Results for crystals of space group I4/mmm that contain fluorine, volume per atom and density

Calculated volume per atom and density are given for 16 crystals of space group I4/mmm that contain fluorine. The calculations were done with PBE in the unnamed plane-wave code. The column of mean atomic mass comes from the formula, not from the calculations.

```
crystal,volume per atom (Å³),mean atomic mass (u),density (g/cm³)
AlClF2,18.5,25.1,2.250
Si4F,18.6,26.3,2.345
NaF,13.0,21.0,2.689
CrTlF4,24.4,55.4,3.766
NbAl2F3,14.8,34.0,3.802
BeCdF4,13.8,32.9,3.968
Y3Zr2F,31.2,78.0,4.148
BeAg2F4,14.0,43.0,5.087
MnFe2F2,13.2,40.9,5.149
Zr2F,21.6,67.1,5.159
As3F,16.5,60.9,6.115
Y2HfF,24.8,93.8,6.278
Ni3F,11.1,48.8,7.266
PbF2,17.5,81.7,7.772
Hf3Si2F,20.6,101.8,8.224
ZrTl2F,24.8,129.7,8.693
```

In most cases, a higher mean atomic mass goes with a higher density. Exceptions may occur. Against this tendency, the density of Y3Zr2F (4.148 g/cm³) is lower than that of Ni3F (7.266 g/cm³), although Y3Zr2F has a higher mean atomic mass (78.0 u against 48.8 u). Why is Y3Zr2F less dense than Ni3F despite heavier atoms? The volume per atom is 31.2 Å³ for Y3Zr2F and 11.1 Å³ for Ni3F. Density equals the mean atomic mass divided by this volume, so the larger volume of Y3Zr2F explains the result. The same kind of deviation is also seen when CrTlF4 is compared with MnFe2F2. A higher mean atomic mass is computed for CrTlF4 (55.4 u against 40.9 u). Even so, a lower density is computed for CrTlF4 (3.766 g/cm³) than for MnFe2F2 (5.149 g/cm³). Heavier atoms are found in CrTlF4 than in MnFe2F2. Even so, CrTlF4 is less dense. Density is the mean atomic mass divided by the volume per atom, and the volume per atom of CrTlF4 is 24.4 Å³, against 13.2 Å³ for MnFe2F2. The larger volume is the reason. The density ranges from 2.250 g/cm³ for AlClF2 to 8.693 g/cm³ for ZrTl2F.